The table lists the distance to the site's neighbours and change in volume per atom of 20 point defects in crystals that contain calcium, calculated with PET-OMat-S in UPET.

```
crystal     crystal structure                                                               defect  mean distance to neighbours (Å)  change in volume (%)
Ca2SnPCl3              P4/mmm                                           Se-doped, cell of 28 atoms                            3.015                 2.539
CaYMg4                  F-43m                                           Cd-doped, cell of 24 atoms                            3.025                -0.932
CaHgGeSb2               P-6m2                                                               25% Sc                            3.525                -0.054
Ca2WMoO8                  I-4                                           Zn-doped, cell of 24 atoms                            2.466                -3.117
SrCaTi2O6               I-42m                                                             16.7% Cl                            2.630                20.315
Ca3ZnCu2O6               P2/m                                                              8.33% N                            1.880                 0.740
Ca2SiCO6                  R32                                                               25% Na                            2.532                 3.441
CaCo2As2               I4/mmm                                           Ni-doped, cell of 25 atoms                            2.356                 0.105
CaMnO3                   Pnma                                                              4.17% N                            1.959                 0.786
Ca3GeS                   Pnma                                                              12.5% N                            2.484                -2.210
CaMnF4                 I4/mcm                                           In-doped, cell of 24 atoms                            2.425                 2.332
Ca3SiO5                   R3m                                           Cu-doped, cell of 27 atoms                            2.318                -1.608
Rb2Ca2SbAs               P4mm  Sr-doped, +1.5% biaxial strain in the (001) plane, cell of 24 atoms                            4.057                -1.652
CaCu2O3                  Pmmn                                                              4.17% H                            1.634                -0.472
CaMgF4                 P4/mmm                                           Bi-doped, cell of 24 atoms                            2.492                 3.973
CaCdAu2               Heusler                                           Zn-doped, cell of 32 atoms                            3.071                -0.182
CaMn2Sb2                P-3m1                                           Bi-doped, cell of 30 atoms                            2.819                 0.239
CaCdSeS                  Pmm2                                                             12.5% Ga                            2.411                -1.188
CaFe2As2               I4/mmm                                                               25% Ru                            2.405                 3.500
CaH2                     Pnma                                           La-doped, cell of 24 atoms                            2.427                 3.731
```

The distance to the site's neighbours does not follow the change in volume per atom in any clear way here. Averaged over the 3 crystals that contain antimony, the distance to the site's neighbours is 3.467 Å, against 2.443 Å for the others.